Calculated minimum optical phonon frequency, elastic constant C33 and elastic constant C13 of crystals of space group P4mm

Below are 10 crystals of space group P4mm with their minimum optical phonon frequency, elastic constant C33 and elastic constant C13. Each value was computed in UPET 0.3.1 at the PET-OMat-S level.

| crystal | min. optical phonon at Γ (cm⁻¹) | C33 (GPa) | C13 (GPa) |
|---|---|---|---|
| FeCo3Ni3Ge | 140.18 | 210.0 | 124.26 |
| TiNiIrRu | 125.43 | 304.8 | 215.80 |
| Nb2W2CN | 117.50 | 552.9 | 193.30 |
| TiTaNb2 | 83.18 | 171.7 | 127.93 |
| Ti2TaWN2 | 74.00 | 228.7 | 147.61 |
| Hf2TaWN2 | 68.99 | 219.6 | 139.09 |
| TiNb2CoCu6 | 64.94 | 161.5 | 141.03 |
| Zr2TaWN2 | 64.57 | 108.1 | 100.47 |
| CaV2C2 | 52.66 | 118.0 | 37.88 |
| Zn2SnAsP | 32.41 | 68.2 | 32.73 |

A higher elastic constant C33 usually goes with a higher minimum optical phonon frequency in this table. Compare Nb2W2CN and FeCo3Ni3Ge. Nb2W2CN has the higher elastic constant C33, 552.9 GPa against 210.0 GPa. Its minimum optical phonon frequency, 117.50 cm⁻¹, is still lower than the 140.18 cm⁻¹ of FeCo3Ni3Ge. Only one element is swapped, moving down its group. The minimum optical phonon frequency shows no steady trend: Ti2TaWN2 74.00 cm⁻¹, Zr2TaWN2 64.57 cm⁻¹, Hf2TaWN2 68.99 cm⁻¹. Some of these crystals exist only on paper. Whether all of them can be made is not shown by calculations like these.